## Crystals of space group R-3m: computed maximum zone-centre phonon frequency without LO shift and longitudinal speed of sound

This table holds 7 crystals of space group R-3m. Its columns give the maximum zone-centre phonon frequency without LO shift and longitudinal speed of sound. All values came from PET-MAD-S 1.6 calculations in UPET.

| crystal | max. phonon at Γ, no LO shift (cm⁻¹) | longitudinal speed of sound (km/s) |
|---|---|---|
| TaAlC2 | 812 | 7.214 |
| ZnSiN2 | 793 | 8.254 |
| Ti5C2N3 | 638 | 9.714 |
| Hf2Nb3N5 | 555 | 5.964 |
| Zr3Hf2N5 | 506 | 6.327 |
| KLuF4 | 464 | 4.372 |
| MgSn2Sb2 | 169 | 3.516 |

Maximum zone-centre phonon frequency without LO shift and longitudinal speed of sound tended to rise together. A higher maximum zone-centre phonon frequency without LO shift usually came with a higher longitudinal speed of sound. The tendency failed for TaAlC2 and Ti5C2N3. TaAlC2 had a higher maximum zone-centre phonon frequency without LO shift (812 cm⁻¹ against 638 cm⁻¹). But its longitudinal speed of sound of 7.214 km/s was lower than the 9.714 km/s of Ti5C2N3. TaAlC2 had the highest maximum zone-centre phonon frequency without LO shift in the table, 812 cm⁻¹. MgSn2Sb2 had the lowest, 169 cm⁻¹.